We compute the minimum direct gap and formation energy of 11 crystals that contain lead with LDA, using SIESTA 5.4.2, and collect the results in the table below. The mean atomic mass does not come from the calculations but follows directly from the formula. The results do not establish that every crystal here can be made, and some are known only from calculations.

| crystal | minimum direct gap (eV) | mean atomic mass (u) | formation energy (eV/atom) |
|---|---|---|---|
| HfSnPb2O6 (P4/mmm) | 2.4 | 80.76 | -2.278 |
| SnPbP2 (R3m) | 0.7 | 96.96 | 0.163 |
| BaW2PbO8 (I-4) | 3.7 | 70.02 | -2.646 |
| GePbAsP (R3m) | 0.3 | 96.43 | 0.156 |
| MgHg2PbTe4 (R3m) | 0.5 | 142.89 | -0.268 |
| CdPbS2 (R3m) | 1.7 | 95.93 | -0.549 |
| TaPb2BiO6 (Fm-3m) | 0.9 | 90.03 | -1.956 |
| HgPb3S4 (R-3m) | 0.5 | 118.80 | -0.614 |
| Zn3HgPbS5 (R3m) | 1.2 | 76.42 | -0.562 |
| CdPb4Se5 (I4/mmm) | 0.5 | 133.61 | -0.546 |
| Cd2SnPb2S5 (R3m) | 0.6 | 91.82 | -0.649 |

The minimum direct gap and the mean atomic mass run in opposite directions: where the minimum direct gap is larger, the mean atomic mass is usually lower. Compared with GePbAsP, MgHg2PbTe4 has a larger minimum direct gap (0.5 eV against 0.3 eV), yet a higher mean atomic mass (142.89 u against 96.43 u), contrary to the trend. The largest minimum direct gap belongs to BaW2PbO8 (3.7 eV) and the smallest minimum direct gap to GePbAsP (0.3 eV).